### Table of electron affinity and ionisation energy for films that contain oxygen

For 18 films that contain oxygen, the electron affinity and ionisation energy given below were calculated with optB86b-vdW using VASP. Before these calculations, the structures were relaxed with PBE.

```
crystal          crystal structure    film  electron affinity (eV)  ionisation energy (eV)
HfGeO4(100)                   Cmmm   6.6 Å                   6.701                    8.24
In2Ge2O7(110)                 C2/m   5.3 Å                   6.075                    7.59
SnO2(001)                   rutile   4.9 Å                   6.008                    6.40
GeO2(0001)                  P3_221   7.7 Å                   5.877                    8.39
TiO2(100)                   rutile   9.3 Å                   5.461                    7.86
SiO2(100)                 P4_12_12  10.2 Å                   5.183                    7.32
TiSiO4(010)                 Pmn2_1   9.0 Å                   4.928                    7.76
Ta2O5(010)                    Pmmn  13.1 Å                   4.786                    5.78
NbAlO4(010)                   Cmmm   6.6 Å                   4.362                    7.25
ZrGeO4(100)                  I-4m2   7.7 Å                   4.207                    6.85
MgAlInO4(11-20)                R3m   8.3 Å                   4.162                    5.90
LaTiTaO6(11-20)               P312  10.5 Å                   4.087                    6.90
ZnBeO2(11-20)                 P3m1   8.9 Å                   3.789                    6.17
SrCuO2(001)                   Cmcm   8.0 Å                   3.606                    4.17
HfNbO4(010)                   Pmmn   7.2 Å                   3.444                    3.59
Al2O3(0001)                   R-3c   8.8 Å                   2.248                    6.79
La2SO2(11-20)                P-3m1  10.2 Å                   2.071                    4.33
Y2O3(0001)                    R-3c   7.6 Å                   1.831                    4.16
```

Ionisation energy and electron affinity tend to rise together, a higher ionisation energy mostly going with a larger electron affinity. Although the ionisation energy of TiSiO4(010) is higher than that of SnO2(001) (7.76 eV against 6.40 eV), its electron affinity is smaller (4.928 eV against 6.008 eV). A second deviation occurs between LaTiTaO6(11-20) and Ta2O5(010), where the higher ionisation energy belongs to LaTiTaO6(11-20) (6.90 eV against 5.78 eV) but the electron affinity of LaTiTaO6(11-20), 4.087 eV, is smaller than that of Ta2O5(010), 4.786 eV. The ionisation energy averages 7.77 eV among the 4 crystals that contain germanium and 6.03 eV among the rest.